In the following table I have gathered the formation energies of 10 crystals that contain tantalum, which were obtained from PBEsol calculations carried out in GPAW. It should be said that the mean atomic mass does not come from the calculations but simply from the formula of each crystal.

| crystal | formation energy (eV/atom) | mean atomic mass (u) |
|---|---|---|
| Ba2TiTaO6 (P4/mmm) | -3.109 | 60 |
| K2TaNbO6 (R3m) | -2.667 | 45 |
| Li2TaNbO6 (P4mm) | -2.611 | 38 |
| Ta3VO10 (P4mm) | -2.519 | 54 |
| ZrTaAlC (P-3m1) | -0.632 | 78 |
| HfTa3Si4 (Pm) | -0.568 | 104 |
| TaCoNi3Ge (P3m1) | -0.259 | 81 |
| ZrTaZnPd (P4mm) | -0.178 | 111 |
| TaW4Mo3 (Pm) | 0.070 | 151 |
| Ta4CoNi (P4/nmm) | 0.311 | 140 |

There is a tendency in the table for a higher formation energy to go together with a higher mean atomic mass, even if not every crystal fits it. One exception can be seen when comparing Li2TaNbO6 with Ba2TiTaO6. Although Li2TaNbO6 has the higher formation energy (-2.611 eV/atom against -3.109 eV/atom), its mean atomic mass of 38 u is lower than that of Ba2TiTaO6, which is 60 u. The two ends of the range of formation energy are Ta4CoNi, with the highest formation energy of 0.311 eV/atom, and Ba2TiTaO6, with the lowest formation energy of -3.109 eV/atom.